Calculated ionisation energy, electron affinity and band gap of films with (001) faces

For 10 films with (001) faces, the ionisation energy, electron affinity and band gap were calculated with LDA using SIESTA. The results are given in the table below. Prior to these calculations, the structures were relaxed with PBE.

```
crystal        crystal structure                    film  ionisation energy (eV)  electron affinity (eV)  band gap (eV)
RuP4(001)                    P-1                  11.7 Å                    5.17                    4.98          0.189
Sc2InN3(001)                Immm                  14.5 Å                    3.71                    3.40          0.312
SnS2(001)                  Fd-3m                   5.3 Å                    5.99                    5.03          0.963
OsS2(001)                   Pa-3                   5.7 Å                    5.18                    4.71          0.476
Ag2SO4(001)                 Fddd                   6.1 Å                    6.76                    5.08          1.680
CdAs(001)                   Pbca                  12.3 Å                    4.68                    4.31          0.362
ScAlN2(001)                    –  9 Å, Al at the surface                    5.67                    5.27          0.407
NbNO(001)                 P2_1/c                  10.3 Å                    6.96                    5.43          1.530
Ga2Ge2O7(001)               C2/c                   4.6 Å                    7.08                    4.51          2.568
HfO2(001)                 P2_1/c                  10.5 Å                    7.40                    3.31          4.088
```

Among these crystals, the ionisation energy reached its maximum of 7.40 eV for HfO2(001) and its minimum of 3.71 eV for Sc2InN3(001). Crystals with a larger band gap generally had a higher ionisation energy, although the trend was not strict. An exception was Sc2InN3(001), whose band gap of 0.312 eV exceeded the 0.189 eV of RuP4(001), while its ionisation energy of 3.71 eV was lower than the 5.17 eV of RuP4(001). A mean ionisation energy of 7.05 eV was found for the 4 crystals that contain oxygen, against 5.07 eV for the others.